### Density, elastic constant C12 and elastic constant C11 of crystals of space group R3m

For 16 crystals of space group R3m, density, elastic constant C12 and elastic constant C11 were calculated with SevenNet-l3i5 using SevenNet. The results are listed below.

```
crystal	density (g/cm³)	C12 (GPa)	C11 (GPa)
CdSnSb2	5.42	31.9	43.7
Mn2ZnCdTe4	5.10	27.9	53.5
Li4Mg2GaAu	4.10	30.5	63.0
MgZn4Te2Se3	4.82	34.5	77.3
MgIrP2	5.60	89.2	82.4
GaIn4As4P	5.13	35.0	86.1
Si9Sn7	4.20	35.5	88.7
MgRhP2	3.80	102.1	94.5
Cd2Sn2C3	6.97	103.9	116.0
Al3InP2N2	3.65	59.8	122.1
GaPd5Pb	11.58	145.3	159.5
Mg3Zn4O7	4.29	95.6	200.8
TaNbSiC	9.25	100.3	265.0
Ti3Co8W	9.08	147.2	300.2
ZnSiN2	4.70	130.5	326.7
NbSi7C8	3.66	133.5	364.8
```

Elastic constant C11 generally follows elastic constant C12: crystals whose elastic constant C12 is higher mostly have a higher elastic constant C11. The tendency does not hold for Cd2Sn2C3 and Mg3Zn4O7. With elastic constant C12 values of 103.9 GPa and 95.6 GPa, the elastic constant C11 of Cd2Sn2C3 is lower: 116.0 GPa against 200.8 GPa. Another exception: MgIrP2 has a higher elastic constant C12 than Si9Sn7 (89.2 GPa versus 35.5 GPa), while its elastic constant C11 is lower (82.4 GPa versus 88.7 GPa).